### Crystals that contain silver: mean nearest-neighbour distance, formation energy and density

For 14 crystals that contain silver, mean nearest-neighbour distance, formation energy and density were computed with VASP at the PBE level and are collected below. Mean atomic masses follow directly from the chemical formulae and were not computed.

```
crystal,mean atomic mass (u),mean nearest-neighbour distance (Å),formation energy (eV/atom),density (g/cm³)
AgPt (R-3m),151.5,2.818,-0.044,15.343
Ag3Au (P6_3/mmc),130.1,2.929,-0.040,12.086
Ag3Ru (Cu3Au type),106.2,2.875,0.565,10.495
Co3Ag (P6_3/mmc),71.2,2.503,0.311,9.328
InAg2 (R-3m),110.2,2.950,0.030,9.097
Al3InAg4 (P-6m2),78.4,2.833,-0.003,7.222
Zr4ZnAg (Cmmm),89.7,2.991,-0.130,7.072
La2ZnAg (P4/mmm),112.8,3.270,-0.298,6.848
Ag3Bi2AsS6 (P-3m1),84.1,2.758,-0.145,6.522
Ag2S (Cmcm),82.6,2.443,-0.066,6.082
Y4Mg2Ni2CuAg (Amm2),69.3,2.796,-0.349,5.281
Li4CuAgAs2 (R3m),43.6,2.617,-0.479,4.936
Sr2AgCBr (P4/mmm),75.0,2.639,-0.408,4.837
Li7AgO4 (P-43m),18.4,2.051,-1.535,3.189
```

- The highest formation energy in the table belongs to Ag3Ru (0.565 eV/atom), the lowest to Li7AgO4 (-1.535 eV/atom).
- Where the density is higher, the formation energy is usually higher too.
- This does not hold for AgPt and Co3Ag: AgPt has the higher density (15.343 g/cm³ against 9.328 g/cm³), but its formation energy is lower (-0.044 eV/atom against 0.311 eV/atom).
- Ag3Au and InAg2 also deviate from this trend. Although Ag3Au has the higher density (12.086 g/cm³ against 9.097 g/cm³ for InAg2), its formation energy is lower, at -0.040 eV/atom compared with 0.030 eV/atom.